Listed below are 11 crystals that contain tungsten with their elastic constant C11, volume per atom and elastic constant C33. The values were calculated in UPET 0.3.1 at the PET-OMat-S level.

| crystal | structure | C11 (GPa) | volume per atom (Å³) | C33 (GPa) |
|---|---|---|---|---|
| TiWTe8 | P422 | 64.1 | 29.1 | 75.90 |
| Ti2CuW | P4/mmm | 202.8 | 15.4 | 195.95 |
| CoCuW4 | R-3m | 264.0 | 16.1 | 207.02 |
| TaCu6W | P4/mmm | 283.8 | 13.6 | 294.15 |
| TiCo6W | P4/mmm | 411.1 | 11.5 | 310.68 |
| WMoSi2Ge2 | P4mm | 327.0 | 14.5 | 391.11 |
| Hf3W3CN5 | P3m1 | 423.5 | 11.1 | 430.81 |
| W3Mo4 | R-3m | 342.1 | 16.4 | 485.66 |
| Hf2W2CN3 | P-6m2 | 443.6 | 11.2 | 569.14 |
| Cr2WN3 | P-6m2 | 462.2 | 9.0 | 667.50 |
| TaW3N4 | P-3m1 | 627.6 | 10.5 | 698.52 |

No crystal in the table had an elastic constant C11 above that of TaW3N4, which was 627.6 GPa, or below that of TiWTe8, which was 64.1 GPa. The elastic constant C11 tended to follow the elastic constant C33. Crystals whose elastic constant C33 was higher generally showed a higher elastic constant C11.

One counterexample was WMoSi2Ge2, whose elastic constant C33 of 391.11 GPa was higher than that of TiCo6W, at 310.68 GPa. Its elastic constant C11, 327.0 GPa, was nevertheless lower than the 411.1 GPa found for TiCo6W. Averaged over the 4 crystals that contain nitrogen, the elastic constant C11 was 489.2 GPa. For the rest it was 270.7 GPa.